Table of mean nearest-neighbour distance and surface energy for films with (0001) faces

The table covers 14 films with (0001) faces. Its columns give the mean nearest-neighbour distance and surface energy. Every value comes from a calculation with r2SCAN in GPAW.

```
crystal,crystal structure,film,mean nearest-neighbour distance (Å),surface energy (J/m²)
Te(0001),P3_121,6.0 Å,3.104,0.3
La(0001),hcp,8.9 Å,3.711,0.8
Ag(0001),P6_3/mmc,7.0 Å,2.884,0.9
Cu2Sn3(0001),P6_3/mmc,18.8 Å,2.638,0.6
WSi2(0001),P6_222,11.0 Å,2.497,2.0
Hf(0001),hcp,15.0 Å,3.030,1.9
B6P(0001),R-3m,7.9 Å,1.725,3.0
Na3Bi(0001),P6_3/mmc,4.8 Å,3.104,0.3
Cu3Sn(0001),P6_3/mmc,4.2 Å,2.593,1.0
CrSi2(0001),P6_422,8.4 Å,2.389,2.0
Cu(0001),hcp,4.1 Å,2.529,1.5
B(0001),R-3m,4.2 Å,1.703,3.7
LuAl3(0001),P6_3/mmc,6.9 Å,2.794,1.3
Al(0001),P6_3/mmc,4.7 Å,2.812,0.8
```

In most pairs of crystals, the one with the larger mean nearest-neighbour distance has the lower surface energy. Hf(0001) and Cu2Sn3(0001) break the tendency. With 3.030 Å, the mean nearest-neighbour distance of Hf(0001) is larger than the 2.638 Å of Cu2Sn3(0001). Its surface energy, 1.9 J/m², is higher than the 0.6 J/m² of Cu2Sn3(0001).